Density, band gap and mean nearest-neighbour distance in a set of crystals of space group Pmn2_1 that contain sulfur

Below are 9 crystals of space group Pmn2_1 that contain sulfur. Their density, band gap and mean nearest-neighbour distance come from PBEsol calculations carried out in GPAW.

```
crystal	density (g/cm³)	band gap (eV)	mean nearest-neighbour distance (Å)
MgCd2S3	4.0	1.47	2.480
LiGaS2	2.9	1.44	2.261
ZnCu2SiS4	4.1	1.36	2.199
LiGaSeS	3.6	0.70	2.345
AlCuS2	3.5	0.36	2.226
ZnCu2GeSe2S2	5.1	0.25	2.298
GaAgHg2S4	6.3	0.19	2.391
AgGaS2	4.7	0.00	2.309
AlAuSeS	7.2	0.00	2.467
```

Crystals with a larger band gap mostly have a lower density. MgCd2S3 and AlCuS2 go against this tendency: MgCd2S3 has the larger band gap (1.47 eV against 0.36 eV), yet its density, 4.0 g/cm³, is higher than that of AlCuS2, 3.5 g/cm³.

Measured band gaps are usually larger than those obtained with PBEsol.